# Table of mean nearest-neighbour distance, density and band gap for crystals of two elements

The table lists the mean nearest-neighbour distance, density and band gap of 14 crystals of two elements, as calculated with LDA+SOC in VASP. The mean atomic mass was obtained from the formula, not from the calculations.

\begin{tabular}{lrrrrr}
\hline
crystal & structure & mean nearest-neighbour distance (Å) & density (g/cm³) & band gap (eV) & mean atomic mass (u) \\
\hline
Li2Se & antifluorite & 2.5433 & 3.044 & 2.62 & 31.0 \\
SiC & P6\_3mc & 1.8778 & 3.259 & 1.96 & 20.0 \\
SiS2 & P4\_2/nmc & 2.1447 & 2.578 & 1.33 & 30.7 \\
BP & zinc blende & 1.9480 & 3.049 & 1.15 & 20.9 \\
CdSe & zinc blende & 2.6100 & 5.805 & 0.29 & 95.7 \\
SiSn & P6\_3mc & 2.5854 & 4.566 & 0.23 & 73.4 \\
SnSe & rock salt & 2.9497 & 6.395 & 0.21 & 98.8 \\
SnTe & R3m & 3.1190 & 6.701 & 0.20 & 123.2 \\
AgSn2 & R-3m & 2.8115 & 7.941 & 0.00 & 115.1 \\
TiPd3 & Cu3Au type & 2.7129 & 10.795 & 0.00 & 91.8 \\
AuSn2 & R-3m & 2.7592 & 10.027 & 0.00 & 144.8 \\
AlSb & R-3m & 3.0810 & 5.594 & 0.00 & 74.4 \\
ScPd3 & Cu3Au type & 2.7628 & 10.140 & 0.00 & 91.1 \\
LaPd3 & Cu3Au type & 2.9094 & 10.923 & 0.00 & 114.5 \\
\hline
\end{tabular}

The mean nearest-neighbour distance is largest for SnTe and smallest for SiC, with values of 3.1190 Å and 1.8778 Å respectively. Where the mean nearest-neighbour distance is larger, the mean atomic mass is usually higher too. One exception is given by AlSb and AuSn2, with values of mean nearest-neighbour distance of 3.0810 Å and 2.7592 Å and values of mean atomic mass of 74.4 u and 144.8 u. Here the crystal with the larger mean nearest-neighbour distance, AlSb, has the lower mean atomic mass. For AuSn2 and ScPd3, the values of mean nearest-neighbour distance lie close together (2.7592 Å, 2.7628 Å), whereas those of mean atomic mass do not (144.8 u, 91.1 u).